# Calculated ionisation energy, effective hole mass and band gap of sheets that contain sulfur

What follows is a table of ionisation energy, effective hole mass and band gap for 6 sheets that contain sulfur, computed with VASP 6.6.1 at the optB86b-vdW level. The calculations start from crystal structures that had previously been relaxed with PBE+D3(BJ).

```
crystal          form  ionisation energy (eV)  hole mass (mₑ)  band gap (eV)
ZrS2         2 layers                   6.495           0.266          0.988
HfS2     single layer                   6.470           0.252          1.196
MoS2     single layer                   6.079           0.581          1.790
WSeS     single layer                   5.499           0.472          1.792
SnS2         4 layers                   6.750           1.877          1.351
Mo2Se3S      2 layers                   5.557           1.377          1.140
```

The effective hole mass is largest for SnS2, with 1.877 mₑ, and smallest for HfS2, with 0.252 mₑ. There is no evident connection between the effective hole mass and the band gap of the crystals listed here.